## Density of states near the Fermi level, mean nearest-neighbour distance, surface energy and work function of films with (001) faces that contain boron

13 films with (001) faces that contain boron, density of states near the Fermi level, mean nearest-neighbour distance, surface energy and work function. All values calculated with PBEsol in GPAW.

| crystal | crystal structure | film | DOS within 0.2 eV of the Fermi level (states/eV per atom) | mean nearest-neighbour distance (Å) | surface energy (J/m²) | work function (eV) |
|---|---|---|---|---|---|---|
| CoWB(001) | Pnma | 6.6 Å | 0.89 | 2.12 | 4.3 | 4.34 |
| CrB(001) | Cmcm | 7.2 Å | 0.84 | 1.93 | 4.3 | 4.83 |
| MnB(001) | Pnma | 6.1 Å | 0.77 | 1.92 | 3.7 | 4.90 |
| CoB(001) | Pnma | 7.8 Å | 0.73 | 1.91 | 3.6 | 5.19 |
| TiB(001) | Pnma | 11.3 Å | 0.69 | 2.03 | 3.4 | 3.77 |
| MoB(001) | Cmcm | 6.1 Å | 0.67 | 2.02 | 3.8 | 4.37 |
| AlMoB(001) | Cmcm | 9.3 Å | 0.44 | 2.14 | 3.1 | 4.41 |
| FeB(001) | Pnma | 4.0 Å | 0.40 | 1.87 | 3.2 | 4.88 |
| Co2MoB4(001) | Immm | 12.4 Å | 0.40 | 1.93 | 2.7 | 5.12 |
| NiB(001) | Cmcm | 5.9 Å | 0.33 | 1.92 | 2.8 | 5.27 |
| YB12(001) | Fm-3m | 7.5 Å | 0.31 | 1.75 | 4.0 | 5.26 |
| TaB(001) | Cmcm | 9.4 Å | 0.28 | 2.07 | 3.8 | 3.69 |
| ScB12(001) | Fm-3m | 11.1 Å | 0.16 | 1.74 | 4.0 | 5.45 |

Of the crystals listed, ScB12(001) has the largest work function and TaB(001) the smallest. Work function and mean nearest-neighbour distance tend to move in opposite directions: where work function is larger, mean nearest-neighbour distance is mostly smaller. AlMoB(001) and TiB(001) depart from this. The work function of AlMoB(001) is larger (4.41 eV against 3.77 eV), but its mean nearest-neighbour distance is larger (2.14 Å against 2.03 Å). The same departure occurs for NiB(001) relative to FeB(001): with work function at 5.27 eV against 4.88 eV, the mean nearest-neighbour distance of NiB(001) is larger, at 1.92 Å against 1.87 Å.